**The mean nearest-neighbour distance and formation energy of crystals of three elements**

Using UPET and PET-OMAD-S, we obtained the mean nearest-neighbour distance and formation energy of 12 crystals of three elements, listed in the table that follows.

<table>
<tr><th>crystal</th><th>structure</th><th>mean nearest-neighbour distance (Å)</th><th>formation energy (eV/atom)</th></tr>
<tr><td>Ta3B3N8</td><td>P-6</td><td>1.6863</td><td>-0.68</td></tr>
<tr><td>ScBN2</td><td>P-4m2</td><td>1.7679</td><td>-0.86</td></tr>
<tr><td>Sc2GaN3</td><td>Cm</td><td>2.0243</td><td>-1.39</td></tr>
<tr><td>ScGa3N4</td><td>Pm-3m</td><td>2.1533</td><td>-0.59</td></tr>
<tr><td>Ta2CN</td><td>Pmma</td><td>2.1625</td><td>-0.94</td></tr>
<tr><td>GaAlP2</td><td>F-43m</td><td>2.3600</td><td>-0.48</td></tr>
<tr><td>TaAsP</td><td>P2/c</td><td>2.5072</td><td>-0.63</td></tr>
<tr><td>Al4CuPt</td><td>I422</td><td>2.5648</td><td>-0.45</td></tr>
<tr><td>GaIn3As4</td><td>P3m1</td><td>2.5688</td><td>-0.20</td></tr>
<tr><td>TiTaRu2</td><td>P4/mmm</td><td>2.6646</td><td>-0.54</td></tr>
<tr><td>Ag2AuSn</td><td>P3m1</td><td>2.8660</td><td>0.07</td></tr>
<tr><td>K3Ag3Bi2</td><td>P-6m2</td><td>3.0395</td><td>0.05</td></tr>
</table>

The formation energy is highest for Ag2AuSn (0.07 eV/atom) and lowest for Sc2GaN3 (-1.39 eV/atom). The formation energy and the mean nearest-neighbour distance largely go together in this set: a higher formation energy usually comes with a larger mean nearest-neighbour distance. The trend does not hold for Ta3B3N8 and Sc2GaN3. Although the formation energy of Ta3B3N8 is higher (-0.68 eV/atom versus -1.39 eV/atom), its mean nearest-neighbour distance (1.6863 Å) is smaller than that of Sc2GaN3 (2.0243 Å). Splitting the table, we find a mean formation energy of -0.89 eV/atom for the 5 crystals that contain nitrogen and of -0.31 eV/atom for all others.